This table covers Fermi velocity, longitudinal speed of sound and elastic constant C13 for 11 crystals of three elements. The numbers come from calculations. They were run in SIESTA with PBE.

```
crystal,structure,mean Fermi velocity (×10⁵ m/s),longitudinal speed of sound (km/s),C13 (GPa)
NbCoRu2,P4/mmm,3.646,6.30,215
ZnCuO2,R3m,2.257,5.57,105
Li2MgBi,P4/mmm,8.377,3.71,15
TaNbC2,P-3m1,4.311,7.00,183
CdCoO2,P-4m2,1.480,4.70,113
HfTaC2,P4/mmm,7.930,6.49,116
GaInSb2,R-3m,8.613,3.24,49
VNiF,R3m,2.591,4.34,24
HgRu2Si,P4/mmm,3.060,5.04,141
CdPbAs2,P-4m2,3.977,3.27,38
TaMoC2,P-3m1,3.848,7.16,248
```

The top value of the longitudinal speed of sound belongs to TaMoC2: 7.16 km/s. The bottom value belongs to GaInSb2: 3.24 km/s. A higher elastic constant C13 mostly goes with a higher longitudinal speed of sound. The link is not strict. Not every pair fits. GaInSb2 has the higher elastic constant C13, 49 GPa compared with 15 GPa for Li2MgBi. Its longitudinal speed of sound, 3.24 km/s, is lower than the 3.71 km/s of Li2MgBi. Averages help here. The 3 crystals that contain carbon reach a mean longitudinal speed of sound of 6.88 km/s. The rest give a mean of 4.52 km/s.